We consider 6 crystals that contain tungsten. Their density and formation energy, given in the table, are results of optB86b-vdW calculations carried out in VASP.

```
crystal           density (g/cm³)  formation energy (eV/atom)
Nb2W3 (R-3m)                14.76                       -0.06
W2MoC3 (R32)                13.26                       -0.24
NbWTe4 (P-6m2)               8.38                       -0.23
TiAlWC (P-3m1)               8.37                       -0.42
RbWAs2F (P4/mmm)             6.77                       -0.51
Sc3Ga3WO12 (R3)              5.75                       -2.76
```

The density ranges from 5.75 g/cm³ for Sc3Ga3WO12 to 14.76 g/cm³ for Nb2W3. A general tendency may be observed here: the higher the formation energy, the higher, as a rule, the density. Consider, as a counterexample, NbWTe4 and W2MoC3. The formation energy is -0.23 eV/atom for NbWTe4 and -0.24 eV/atom for W2MoC3, whereas the density is 8.38 g/cm³ and 13.26 g/cm³, so the density of NbWTe4 is lower despite its higher formation energy.

These calculations say nothing about whether all of the crystals can be made. Some are purely hypothetical and exist only on paper.